Mean nearest-neighbour distance, minimum direct gap and electron affinity in a set of films that contain phosphorus

For 11 films that contain phosphorus, the mean nearest-neighbour distance, minimum direct gap and electron affinity given below were calculated with PBEsol using VASP 6.6.1.

\begin{tabular}{lrrrrr}
\hline
crystal & crystal structure & film & mean nearest-neighbour distance (Å) & minimum direct gap (eV) & electron affinity (eV) \\
\hline
Na3P(0001) & P6\_3/mmc & 4.4 Å & 2.8726 & 0.476 & 2.117 \\
SrCd2SbP(11-20) & P3m1 & 9.0 Å & 2.7426 & 0.510 & 3.562 \\
CdGeP2(11-20) & R3m & 8.0 Å & 2.3315 & 0.634 & 4.694 \\
Al5SbAs2P2(010) & Imm2 & 4.0 Å & 2.3786 & 1.217 & 3.719 \\
Mg3P2(11-20) & P-3m1 & 8.3 Å & 2.5440 & 0.902 & 3.470 \\
Al5InAs3P3(010) & Cm & 12.0 Å & 2.3933 & 1.460 & 4.416 \\
In5As2P3(110) & – & 10 Å, As at the surface & 2.5394 & 0.962 & 4.074 \\
Al2GaP3(100) & I-4m2 & 5.8 Å & 2.3402 & 0.573 & 5.210 \\
Ga3As2P(100) & Pmn2\_1 & 7.9 Å & 2.3841 & 1.208 & 4.106 \\
GaInSbP(11-20) & R3m & 4.2 Å & 2.4311 & 1.586 & 3.740 \\
AlGa4P5(100) & I-4m2 & 5.8 Å & 2.3369 & 0.658 & 5.139 \\
\hline
\end{tabular}

The minimum direct gap ranges from 0.476 eV for Na3P(0001) to 1.586 eV for GaInSbP(11-20). The minimum direct gap does not follow the mean nearest-neighbour distance in any clear way here. The 3 crystals that contain indium have a mean minimum direct gap of 1.336 eV, the others one of 0.772 eV.